Data set of films with (010) faces with work function and net spin moment per atom

Listed below are the work function and net spin moment per atom of 13 films with (010) faces, as calculated with r2SCAN in VASP. All structures were first relaxed with PBE, and these relaxed structures were used here.

```json
[
  {"crystal": "Fe3CoNi2(010)", "crystal structure": "C2/m", "film": "5.4 Å", "work function (eV)": 4.576, "net moment per atom (μB)": 2.1},
  {"crystal": "Cr2SbAs(010)", "crystal structure": "–", "film": "7 Å, Sb at the surface", "work function (eV)": 5.038, "net moment per atom (μB)": 1.5},
  {"crystal": "CrAs(010)", "crystal structure": "Pnma", "film": "5.4 Å", "work function (eV)": 4.720, "net moment per atom (μB)": 1.5},
  {"crystal": "Cr2AsP(010)", "crystal structure": "–", "film": "7 Å, P at the surface", "work function (eV)": 4.789, "net moment per atom (μB)": 1.5},
  {"crystal": "NbMnP(010)", "crystal structure": "Pnma", "film": "5.4 Å", "work function (eV)": 4.324, "net moment per atom (μB)": 1.0},
  {"crystal": "CoNi3Pd2(010)", "crystal structure": "Amm2", "film": "5.6 Å", "work function (eV)": 4.705, "net moment per atom (μB)": 0.8},
  {"crystal": "CoNiCu(010)", "crystal structure": "Imm2", "film": "7.2 Å", "work function (eV)": 4.493, "net moment per atom (μB)": 0.8},
  {"crystal": "CoNiCuSn(010)", "crystal structure": "P2_1/m", "film": "4.3 Å", "work function (eV)": 4.579, "net moment per atom (μB)": 0.5},
  {"crystal": "ZrTiCrN3(010)", "crystal structure": "Imm2", "film": "4.4 Å", "work function (eV)": 3.086, "net moment per atom (μB)": 0.5},
  {"crystal": "MoGeO4(010)", "crystal structure": "Cmmm", "film": "6.7 Å", "work function (eV)": 5.500, "net moment per atom (μB)": 0.3},
  {"crystal": "Na2CuO2(010)", "crystal structure": "Immm", "film": "9.1 Å", "work function (eV)": 3.250, "net moment per atom (μB)": 0.2},
  {"crystal": "TiVO4(010)", "crystal structure": "Cmmm", "film": "9.9 Å", "work function (eV)": 5.753, "net moment per atom (μB)": 0.2},
  {"crystal": "La2Ni2SiC3(010)", "crystal structure": "–", "film": "9 Å, Si at the surface", "work function (eV)": 4.210, "net moment per atom (μB)": 0.1}
]
```

Of all entries, Fe3CoNi2(010) has the largest net spin moment per atom (2.1 μB) and La2Ni2SiC3(010) the smallest (0.1 μB). Knowing the work function of a crystal here says little about its net spin moment per atom. Fe3CoNi2(010) and CoNiCu(010) have nearly the same work function (4.576 eV and 4.493 eV) but clearly different net spin moment per atom: 2.1 μB against 0.8 μB.